Data brief: band gaps of crystals of space group P2/m that contain hafnium

Below are band gaps of 8 crystals of space group P2/m that contain hafnium. None of the values is measured. They were computed in CP2K with PBEsol. Before these calculations, each structure was relaxed with r2SCAN. Mean atomic mass comes from the chemical formula, not from the calculations.

| crystal | mean atomic mass (u) | band gap (eV) |
|---|---|---|
| ZrHf3O8 | 62.89 | 3.7 |
| Zr3Hf5N8 | 79.89 | 0.0 |
| ZrHf3S8 | 73.60 | 0.5 |
| ZrHf3Se8 | 104.87 | 0.0 |
| Zr2HfTiO8 | 44.73 | 2.3 |
| HfTiMo2O8 | 45.52 | 0.0 |
| SrHf5 | 163.34 | 0.0 |
| Mg4HfSnO8 | 37.32 | 3.5 |

One element steps down its group in the series ZrHf3O8 3.7 eV, ZrHf3S8 0.5 eV, ZrHf3Se8 0.0 eV. Each step lowers the band gap. Sorting by mean atomic mass roughly reverses the order by band gap. The crystals with a higher mean atomic mass mostly show a smaller band gap. Not every pair fits. For ZrHf3O8, the mean atomic mass is 62.89 u, higher than the 44.73 u of Zr2HfTiO8. Its band gap of 3.7 eV is larger than the 2.3 eV of Zr2HfTiO8. Another departure involves ZrHf3S8 and HfTiMo2O8. With 73.60 u, ZrHf3S8 exceeds the 45.52 u of HfTiMo2O8 in mean atomic mass. The band gap of ZrHf3S8 still does not follow. At 0.5 eV, it is larger than the 0.0 eV of HfTiMo2O8.